Computed density of states near the Fermi level and substitution energy across hafnium-doped crystals

Below are 16 hafnium-doped crystals with their density of states near the Fermi level and substitution energy, as calculated using the unnamed plane-wave code with PBEsol.

| crystal | crystal structure | defect | DOS within 0.4 eV of the Fermi level (states/eV per atom) | substitution energy (eV) |
|---|---|---|---|---|
| VB2 | P6/mmm | Hf-doped, cell of 24 atoms | 0.39 | 0.01 |
| TiC | rock salt | Hf-doped, cell of 32 atoms | 0.16 | 0.28 |
| TaW2Si6 | C2/m | Hf-doped, cell of 45 atoms | 0.23 | 0.31 |
| ZrNi2Si2 | I4/mmm | Hf-doped, cell of 25 atoms | 0.60 | 0.35 |
| TiSi2 | Fddd | Hf-doped, cell of 36 atoms | 0.35 | 0.37 |
| YZrN2 | R-3m | Hf-doped, cell of 28 atoms | 0.22 | -0.02 |
| TiAu2 | I4/mmm | Hf-doped, cell of 27 atoms | 0.65 | -0.35 |
| Ti3Ta3Al2C4 | P3m1 | Hf-doped, cell of 48 atoms | 0.33 | 0.20 |
| Pa | fcc | Hf-doped, cell of 27 atoms | 1.89 | 0.27 |
| Ti6Ni16Ge7 | Fm-3m | Hf-doped, cell of 29 atoms | 0.69 | -0.42 |
| Ti2O3 | R-3c | Hf-doped, cell of 40 atoms | 0.58 | 0.09 |
| TiNbSi4 | F222 | Hf-doped, cell of 36 atoms | 0.27 | 0.25 |
| ZrTiCoSi2 | I-4m2 | Hf-doped, cell of 25 atoms | 0.85 | 0.32 |
| Ti2In5 | P4/mbm | Hf-doped, cell of 28 atoms | 0.65 | 0.02 |
| La2Zn17 | R-3m | Hf-doped, cell of 38 atoms | 0.25 | 1.76 |
| Ti3SeS2 | Cm | Hf-doped, cell of 36 atoms | 0.32 | 0.21 |

The highest density of states near the Fermi level in the table belongs to Hf-doped Pa (1.89 states/eV per atom), the lowest to Hf-doped TiC (0.16 states/eV per atom). Across these crystals, substitution energy shows no clear dependence on density of states near the Fermi level. Energies are for neutral defects, with the pure elements as the source and sink of atoms.